**The volume per atom and density of crystals that contain oxygen compared**

The volume per atom and density of 13 crystals that contain oxygen were calculated with PET-MAD-S 1.6+D3(BJ) in UPET, and the results are collected in the following table. Note that the column for the mean atomic mass comes from the formula alone and not from the calculations.

| crystal | mean atomic mass (u) | volume per atom (Å³) | density (g/cm³) |
|---|---|---|---|
| MgO (rock salt) | 20 | 9.1 | 3.66 |
| Mg3ZnO4 (P4/mmm) | 25 | 9.3 | 4.53 |
| Mg2ZnO3 (C2/m) | 27 | 9.3 | 4.82 |
| MgZnO2 (Cm) | 30 | 11.7 | 4.33 |
| ZrSiO4 (I4_1/a) | 31 | 9.8 | 5.19 |
| NaNbO3 (R3m) | 33 | 12.3 | 4.42 |
| TaAlO4 (P-4m2) | 45 | 9.8 | 7.71 |
| TaVWMoO11 (R3m) | 46 | 14.5 | 5.24 |
| In2O3 (C2/m) | 56 | 13.1 | 7.06 |
| Sr3Hf2SnO9 (P4/mmm) | 59 | 13.7 | 7.15 |
| Hf3TiO8 (P-4m2) | 59 | 10.7 | 9.17 |
| Ta2O5 (Cmmm) | 63 | 13.7 | 7.64 |
| Hf8O13 (R-3) | 78 | 14.0 | 9.25 |

The volume per atom is largest for TaVWMoO11, at 14.5 Å³, and smallest for MgO, at 9.1 Å³. If we order the crystals by volume per atom, the mean atomic mass mostly increases along the list, so a larger volume per atom tends to come with a higher mean atomic mass. A case that runs against it is MgZnO2, whose volume per atom of 11.7 Å³ exceeds the 9.8 Å³ of TaAlO4, while its mean atomic mass of 30 u is lower than the value for TaAlO4, 45 u.